Computed defect formation energy and maximum shift of a host atom of sulfur vacancies

We calculated the defect formation energy and maximum shift of a host atom of 8 sulfur vacancies with PET-OMat-S in UPET. The table reports the results.

```
crystal    crystal structure                                                                                       defect  defect formation energy (eV)  max. shift of a host atom (Å)
ZnS              zinc blende                                                                  S vacancy, cell of 31 atoms                           2.0                          0.254
Mg8SeS7                 P3m1                                                    S vacancy (site 1 of 7), cell of 47 atoms                           4.3                          0.321
TiSeS                      –                                                           S vacancy, sheet, cell of 35 atoms                           1.7                          0.435
ZrSn2S6                    –                                   S vacancy (next to 2 Sn and 1 Zr), sheet, cell of 26 atoms                           1.4                          0.505
ZnCdSeS                  R3m                                                                  S vacancy, cell of 27 atoms                           2.4                          0.544
ZnCd6S7                   R3                                                    S vacancy (site 3 of 3), cell of 27 atoms                           2.7                          0.585
MgZnCd2S4               P3m1                                          S vacancy (next to 1 Cd and 3 Mg), cell of 31 atoms                           3.5                          0.846
ZnCdHgS3                P3m1  S vacancy (next to 3 Cd and 1 Hg), +2% biaxial strain in the (0001) plane, cell of 23 atoms                           1.7                          1.569
```

No clear trend links the maximum shift of a host atom to the defect formation energy here.